This table contains elastic constant C44 and lattice parameter a of 8 crystals of the Cu3Au type, computed at the r2SCAN level with the unnamed code.

| crystal | C44 (GPa) | a (Å) |
|---|---|---|
| Ti3Ag | 6.5 | 4.08 |
| La3In | 22.6 | 5.07 |
| Au3Pd | 30.3 | 4.07 |
| LuMg3 | 44.9 | 4.59 |
| Al3Rh | 65.8 | 3.84 |
| NbPt3 | 83.0 | 3.97 |
| Zn3Mo | 103.9 | 3.83 |
| TiPt3 | 146.9 | 3.92 |

The elastic constant C44 is highest for TiPt3 and lowest for Ti3Ag, with values of 146.9 GPa and 6.5 GPa respectively. In general, the lattice parameter a is smaller where the elastic constant C44 is higher. An exception is seen for La3In and Ti3Ag: La3In has the higher elastic constant C44 of the two (22.6 GPa against 6.5 GPa), yet its lattice parameter a is larger (5.07 Å against 4.08 Å).